### Table of elastic constant C11, density, transverse speed of sound and elastic constant C12 for crystals that contain oxygen

The table gives calculated values for 15 crystals that contain oxygen. It shows the elastic constant C11, density, transverse speed of sound and elastic constant C12. We used PBE in VASP 6.6.1 for all of them.

```
crystal	structure	C11 (GPa)	density (g/cm³)	transverse speed of sound (km/s)	C12 (GPa)
MoTeO6	P4mm	324.32	4.7	4.7	183.5
Ti2GaCuO6	R3	298.66	5.2	3.4	154.9
TiAl2PbO6	P4/mmm	314.06	6.5	4.1	152.9
ZnSnO3	R32	246.75	6.5	2.8	136.4
CaTiSO2	P3m1	156.35	3.5	3.5	102.4
MgIn2O4	spinel	189.47	5.7	3.2	101.4
Ba2ZrTiO6	Fm-3m	285.82	6.0	4.0	92.0
GeSnO4	F-43m	101.17	2.8	2.6	83.1
Mg4Al6SO12	I-43m	142.05	2.5	4.1	80.0
HgO	zinc blende	84.66	9.6	0.7	78.5
KLaZr2O6	Fm-3m	318.86	5.3	4.0	77.6
SnO	rock salt	141.25	6.7	1.9	68.4
Li3AgO3	P4_2/mnm	121.23	3.9	3.0	49.8
Eu3GaO	Pm-3m	82.83	7.4	1.9	33.8
SnCO4	I-4	77.87	4.1	2.0	12.6
```

There is a trend in the table. Crystals with a higher elastic constant C12 tend to have a higher elastic constant C11. The trend does not hold for CaTiSO2 and KLaZr2O6. CaTiSO2 has an elastic constant C12 of 102.4 GPa and KLaZr2O6 one of 77.6 GPa. Still, the elastic constant C11 of CaTiSO2 is lower: 156.35 GPa against 318.86 GPa. In the table, the elastic constant C12 ranges from 12.6 GPa for SnCO4 to 183.5 GPa for MoTeO6. So MoTeO6 has the highest elastic constant C12 and SnCO4 the lowest elastic constant C12.